The maximum atomic spin moment, density and lattice parameter a in this table come from rev-vdW-DF2 calculations in VASP 6.6.1 and cover 9 crystals of space group P-6m2 that contain tellurium. The mean atomic mass needs no calculation and follows directly from each formula.

\begin{tabular}{lrrrr}
\hline
crystal & max. spin moment of an atom (μB) & density (g/cm³) & mean atomic mass (u) & a (Å) \\
\hline
TaCrTe4 & 2.351 & 7.9 & 123.9 & 3.67 \\
ReSnTe2S2 & 0.174 & 7.3 & 104.0 & 3.64 \\
TaFeTe4 & 1.783 & 8.2 & 124.5 & 3.63 \\
CrWTe4 & 2.291 & 8.1 & 124.4 & 3.58 \\
V2WMoTe8 & 0.850 & 7.7 & 116.9 & 3.56 \\
VMoTe4 & 0.858 & 7.2 & 109.5 & 3.56 \\
VMo3Te8 & 0.760 & 7.5 & 113.3 & 3.55 \\
NbVTe2Se2 & 0.849 & 6.6 & 92.8 & 3.51 \\
VCrTe2Se2 & 0.786 & 6.6 & 86.0 & 3.36 \\
\hline
\end{tabular}

The largest maximum atomic spin moment in the table belongs to TaCrTe4 (2.351 μB), the smallest to ReSnTe2S2 (0.174 μB). Crystals with a higher mean atomic mass mostly have a larger maximum atomic spin moment as well, though not in every case. One case against the trend: for ReSnTe2S2 the mean atomic mass is 104.0 u and the maximum atomic spin moment is 0.174 μB, for VCrTe2Se2 the mean atomic mass is 86.0 u and the maximum atomic spin moment is 0.786 μB. The higher mean atomic mass here comes with the smaller maximum atomic spin moment. Averaged over the 3 crystals that contain chromium, the maximum atomic spin moment is 1.809 μB, against 0.879 μB for the rest.

Calculations of this kind don't show whether all of these crystals can be made. Some of them exist only on paper.